Computed mean nearest-neighbour distance, median optical transition energy and reflectance at 589 nm across crystals that contain aluminium

Calculated mean nearest-neighbour distance, median optical transition energy and reflectance at 589 nm are given for 11 crystals that contain aluminium, using r2SCAN as implemented in VASP.

```json
[
  {"crystal": "Al6As5N (P31m)", "mean nearest-neighbour distance (Å)": 2.22, "median optical transition energy (eV)": 5.0, "reflectance at 589 nm (%)": 28},
  {"crystal": "Al3B3SbP2N3 (P31m)", "mean nearest-neighbour distance (Å)": 1.80, "median optical transition energy (eV)": 5.8, "reflectance at 589 nm (%)": 26},
  {"crystal": "AlCuS2 (R3m)", "mean nearest-neighbour distance (Å)": 2.23, "median optical transition energy (eV)": 6.3, "reflectance at 589 nm (%)": 24},
  {"crystal": "AlGa3Te2Se2S2 (P1)", "mean nearest-neighbour distance (Å)": 2.38, "median optical transition energy (eV)": 5.5, "reflectance at 589 nm (%)": 23},
  {"crystal": "AlCuS2 (P1)", "mean nearest-neighbour distance (Å)": 2.23, "median optical transition energy (eV)": 6.5, "reflectance at 589 nm (%)": 22},
  {"crystal": "AlCuS2 (I-42d)", "mean nearest-neighbour distance (Å)": 2.27, "median optical transition energy (eV)": 6.9, "reflectance at 589 nm (%)": 21},
  {"crystal": "Sc2AlAg3O6 (C2/m)", "mean nearest-neighbour distance (Å)": 2.00, "median optical transition energy (eV)": 5.7, "reflectance at 589 nm (%)": 18},
  {"crystal": "Na3Al2AgB2S8 (C2)", "mean nearest-neighbour distance (Å)": 2.17, "median optical transition energy (eV)": 7.0, "reflectance at 589 nm (%)": 16},
  {"crystal": "Al7InN8 (P-3m1)", "mean nearest-neighbour distance (Å)": 2.03, "median optical transition energy (eV)": 9.4, "reflectance at 589 nm (%)": 16},
  {"crystal": "TaNbAl2O8 (P2)", "mean nearest-neighbour distance (Å)": 1.89, "median optical transition energy (eV)": 8.9, "reflectance at 589 nm (%)": 15},
  {"crystal": "La2ScAlO6 (R-3)", "mean nearest-neighbour distance (Å)": 2.03, "median optical transition energy (eV)": 9.0, "reflectance at 589 nm (%)": 14}
]
```

The highest median optical transition energy in the table belongs to Al7InN8 (9.4 eV), the lowest to Al6As5N (5.0 eV). A higher median optical transition energy mostly goes with a lower reflectance at 589 nm, though not in every case. This does not hold for Al3B3SbP2N3 and AlGa3Te2Se2S2: Al3B3SbP2N3 has the higher median optical transition energy (5.8 eV against 5.5 eV), but its reflectance at 589 nm is higher (26 % against 23 %). With a median optical transition energy of 5.8 eV, Al3B3SbP2N3 is close to Sc2AlAg3O6 (5.7 eV). Their reflectances at 589 nm, however, are 26 % and 18 %.